Computed band gaps for crystals of space group P2_1/c

Calculations with PBE0@PBE in GPAW gave the band gaps of 16 crystals of space group P2_1/c, which are collected in the table below. Before these calculations, the structures had been relaxed using PBEsol. The column of mean atomic mass followed from the formula alone and was not part of the calculated results.

```
crystal    band gap (eV)  mean atomic mass (u)
GeTe2O6              5.8                  47.1
Ca2ZrSnS6            2.3                  48.2
Zn3Sb2O8             3.5                  43.7
CsBSe3               3.3                  76.1
LiAgF4               4.5                  31.8
ZrSe2                1.7                  83.1
WTeO6                4.2                  50.9
Zn3N2O8              5.9                  27.1
BaGa2As2             2.5                  85.3
NbNO                 3.7                  41.0
CaMgO4               6.6                  21.4
Sr2CaWO6             5.7                  49.5
WMoO6                2.4                  47.0
CsGaSe3              3.4                  87.9
ZrO2                 6.3                  41.1
CsHSO4               8.3                  32.9
```

Crystals with a higher mean atomic mass tended to have a smaller band gap. This tendency did not hold for GeTe2O6 and NbNO. Although GeTe2O6 had the higher mean atomic mass (47.1 u against 41.0 u), its band gap of 5.8 eV was larger than the 3.7 eV of NbNO. The largest band gap in the table was that of CsHSO4 (8.3 eV), and the smallest was that of ZrSe2 (1.7 eV). Although their mean atomic mass was almost identical, 47.1 u for GeTe2O6 and 47.0 u for WMoO6, the two differed clearly in band gap, with 5.8 eV against 2.4 eV.